I ran PET-OMat-S calculations in UPET for 15 crystals of three elements, and the table collects their volume per atom and density. The mean atomic mass is not a calculated result. It follows from the formula.

```
crystal   structure  volume per atom (Å³)  mean atomic mass (u)  density (g/cm³)
PdPtP         P-62m                14.966                   111           12.296
NiCu3Pt        P3m1                13.729                    89           10.751
CoNi3Pd2       Amm2                12.413                    75            9.985
Al3Cu2Ir       Fmm2                14.003                    67            7.911
HfNbO4      P-42_1m                12.563                    56            7.389
TiPbN2         Ima2                16.284                    71            7.217
Ga3AlN4       Pm-3m                 9.443                    37            6.423
SnTeO4         Cmmm                13.751                    52            6.245
Al2FeNi     Heusler                11.810                    42            5.923
Ga6As5P          Cm                23.297                    69            4.894
KLaTe2         R-3m                39.709                   108            4.529
ZrTi3O8        Immm                11.283                    30            4.450
Al3B5N8          Cm                 7.658                    15            3.348
Al5C3N       P6_3mc                11.500                    21            2.967
AlNO4           I-4                11.387                    17            2.552
```

Volume per atom ranges from 7.658 Å³ for Al3B5N8 up to 39.709 Å³ for KLaTe2. As a rule, the larger the volume per atom, the higher the mean atomic mass, although the trend is not strict. One case against the trend: for Al3Cu2Ir the volume per atom is 14.003 Å³ and the mean atomic mass is 67 u, for CoNi3Pd2 the volume per atom is 12.413 Å³ and the mean atomic mass is 75 u. The larger volume per atom here comes with the lower mean atomic mass.